### Data set: minimum direct gaps of crystals that contain fluorine

What follows is a table of minimum direct gaps for 12 crystals that contain fluorine, computed with GPAW at the HSE06@PBE level. The crystal structures used here had already been relaxed with PBE+D3(BJ) before these calculations were run. The mean atomic mass listed here follows from the formula and is therefore independent of the calculations.

```
crystal,structure,minimum direct gap (eV),mean atomic mass (u)
HgIF,P-4m2,1.4,115.50
PF5,I4/m,8.6,20.99
BiAsN2F2,C2/c,3.2,58.32
HfI2F2,Cmmm,2.9,94.06
Li2AuF5,Cmcm,3.3,38.23
ZrHfF8,P2,8.5,42.17
SeF4,P2_12_12_1,5.7,30.99
SbOF,Pna2_1,4.8,52.25
ZnSnF6,Pm,4.1,37.26
TaBiF8,Cmmm,5.0,54.19
LiLuH2F2,R3m,5.4,36.99
SbOF,P2_1/c,4.0,52.25
```

In general, the minimum direct gap runs against the mean atomic mass: where the mean atomic mass is higher, the minimum direct gap is usually smaller. One departure from this trend is TaBiF8: its mean atomic mass of 54.19 u is higher than that of Li2AuF5 (38.23 u), yet its minimum direct gap, 5.0 eV, is larger than the 3.3 eV of Li2AuF5.